### Crystals of space group Aem2: calculated formation energy and band gap

We report the formation energy and band gap of 8 crystals of space group Aem2. Every value results from a calculation with PBE in VASP 6.6.1.

| crystal | formation energy (eV/atom) | band gap (eV) |
|---|---|---|
| AlGa2InP4 | -0.416 | 1.554 |
| In4SbAs2P | -0.185 | 0.000 |
| AlCuSiSe4 | -0.435 | 0.000 |
| MgZnCdHgTe4 | -0.481 | 0.613 |
| GaInAg2Te4 | -0.257 | 0.000 |
| ScAlGaBN4 | -0.964 | 2.806 |
| AlGa | 0.062 | 0.000 |
| MgZnCdHgSe4 | -0.683 | 0.625 |

The band gap and the formation energy run in opposite directions: where the band gap is larger, the formation energy is usually lower. Compared with MgZnCdHgTe4, AlGa2InP4 has a larger band gap (1.554 eV against 0.613 eV), yet a higher formation energy (-0.416 eV/atom against -0.481 eV/atom), contrary to the trend. With 0.062 eV/atom, AlGa reaches the highest formation energy of the set. ScAlGaBN4 marks the other end with -0.964 eV/atom.